## Substitution energy and gap between filled and empty levels of zinc-doped crystals that contain tellurium

The table lists substitution energy and gap between filled and empty levels for 6 zinc-doped crystals that contain tellurium, all calculated with PBEsol in Quantum ESPRESSO 7.5.

```
crystal,crystal structure,defect,substitution energy (eV),gap between filled and empty levels (eV)
Hg2TeSe,R3m,"Zn-doped, cell of 28 atoms",-0.695,0.0
CdCu2SnTe4,I-42m,"Zn-doped, cell of 32 atoms",-0.420,0.0
MgCd5TeSe5,Cm,"Zn-doped, cell of 36 atoms",-0.080,0.5
Mg3Te2Se,Imm2,"Zn-doped, cell of 30 atoms",0.994,2.0
Mg2Cd4TeSe5,P3m1,"Zn-doped, cell of 48 atoms",1.247,0.2
ScSbTe3,–,"Zn-doped, sheet, cell of 20 atoms",2.935,0.0
```

In this table the substitution energy and the gap between filled and empty levels show no clear relation. Taking the 3 crystals that contain magnesium as one group, their mean gap between filled and empty levels is 0.9 eV, against 0.0 eV for the rest. Defect energies are given for neutral defects, with atoms exchanged with the pure elements.